For 14 crystals of space group R-3 that contain oxygen, the shear modulus, maximum zone-centre phonon frequency without LO shift and elastic constant C12 were calculated with SevenNet-l3i5 using SevenNet 0.13.0, and the results are collected in the following table.

```
crystal     shear modulus (GPa)  max. phonon at Γ, no LO shift (cm⁻¹)  C12 (GPa)
ScAlO3                     90.4                                668.73      158.7
Na2TaNbO6                  54.5                                887.78       69.0
ZnIn2GeO6                  58.4                                643.74      129.6
ZnIn2SiO6                  64.4                                695.83      137.4
Na2TaSbO6                  74.7                                863.88       78.2
Li16Sb2N8O                 59.5                                699.71       44.5
La2HgSnO6                  17.1                                565.84      113.3
Ca2LaRuO6                  52.2                                658.57      100.1
Li2NbAsO6                 105.4                                820.78       76.6
Sc2SnPbO6                  54.1                                643.12       89.0
ZnIn2SnO6                  51.5                                612.30      113.9
La2SnPbO6                  37.9                                564.81       91.5
HfNiO3                     60.7                                624.42      165.7
CaSc2SnO6                  65.1                                649.12       93.7
```

A higher shear modulus usually goes together with a higher maximum zone-centre phonon frequency without LO shift in this table. Not every pair follows this rule. With 90.4 GPa against 54.5 GPa, ScAlO3 has a higher shear modulus than Na2TaNbO6, but its maximum zone-centre phonon frequency without LO shift is lower: 668.73 cm⁻¹ compared with 887.78 cm⁻¹. The maximum zone-centre phonon frequency without LO shift ranges from 564.81 cm⁻¹ for La2SnPbO6 to 887.78 cm⁻¹ for Na2TaNbO6.